The ionisation energy and band gap of 8 films with (100) faces that contain phosphorus were computed in GPAW at the HSE06@PBE level and are listed here. The geometries used here were relaxed with PBEsol in an earlier step.

\begin{tabular}{lrrrr}
\hline
crystal & crystal structure & film & ionisation energy (eV) & band gap (eV) \\
\hline
AlPO4(100) & I-4 & 7.6 Å & 9.77 & 5.598 \\
Al2GaP3(100) & I-4m2 & 3.9 Å & 6.38 & 2.949 \\
GaAlP2(100) & Pmn2\_1 & 5.8 Å & 6.16 & 1.854 \\
AlGa2P3(100) & Imm2 & 7.7 Å & 5.97 & 2.006 \\
Ga5As3P2(100) & Imm2 & 3.9 Å & 5.77 & 2.325 \\
Ga3AsP2(100) & I-4m2 & 5.8 Å & 5.59 & 0.852 \\
In2PBr(100) & Pmn2\_1 & 4.1 Å & 5.49 & 1.369 \\
Ga2AsP(100) & P-4m2 & 17.7 Å & 5.42 & 1.553 \\
\hline
\end{tabular}

Of all entries, AlPO4(100) reaches the largest band gap (5.598 eV) and Ga3AsP2(100) the smallest (0.852 eV). Where the ionisation energy is higher, the band gap is usually larger too. Compare GaAlP2(100) with Ga5As3P2(100): the ionisation energy is 6.16 eV against 5.77 eV, while the band gap is 1.854 eV against 2.325 eV, so GaAlP2(100) has the smaller band gap despite the higher ionisation energy. For the rest of the table the mean band gap is 1.525 eV, compared with 3.102 eV for the 4 crystals that contain aluminium.